**Computed formation energy and mean nearest-neighbour distance of selected crystals of four elements**

Listed here are 14 crystals of four elements together with their formation energy and mean nearest-neighbour distance. The values come from PBEsol calculations run in the unnamed plane-wave code. Calculations of this kind do not show whether all of these crystals can be made, and some of them exist only on paper.

| crystal | structure | formation energy (eV/atom) | mean nearest-neighbour distance (Å) |
|---|---|---|---|
| TaNbVO6 | C2/m | −2.631 | 1.97 |
| Pr2TiCdO6 | Fm-3m | −2.539 | 2.11 |
| TaNbV2O10 | Pm | −2.533 | 1.77 |
| Mg3Zn2HgO6 | P3m1 | −1.830 | 1.99 |
| ZrTi5CrN7 | I4mm | −1.684 | 2.05 |
| Li2HIO | Pnma | −1.531 | 1.68 |
| Cd4SiSnO8 | F-43m | −1.505 | 1.94 |
| Y2BeAs2Te | P-6m2 | −0.802 | 2.49 |
| PdPt3Si2Ge2 | P1 | −0.616 | 2.45 |
| Ti6ZnAlC2 | P4/mmm | −0.597 | 2.23 |
| Ni6Pt2Si3Ge | Pm | −0.543 | 2.32 |
| HfTiMoC | P6_3mc | −0.300 | 2.33 |
| Ga2InSbAs2 | Imm2 | −0.183 | 2.52 |
| CdCoTeSe | Cm | −0.101 | 2.43 |

The mean nearest-neighbour distance is largest for Ga2InSbAs2 and smallest for Li2HIO, with values of 2.52 Å and 1.68 Å. As a rule, the formation energy is higher where the mean nearest-neighbour distance is larger, though the trend is not strict.

For Pr2TiCdO6 and Li2HIO, the relation is reversed. The mean nearest-neighbour distance of Pr2TiCdO6 is larger (2.11 Å against 1.68 Å), but its formation energy is lower (−2.539 eV/atom against −1.531 eV/atom). For TaNbVO6 and Cd4SiSnO8, the mean nearest-neighbour distance is almost the same (1.97 Å against 1.94 Å), whereas the formation energy differs clearly (−2.631 eV/atom against −1.505 eV/atom).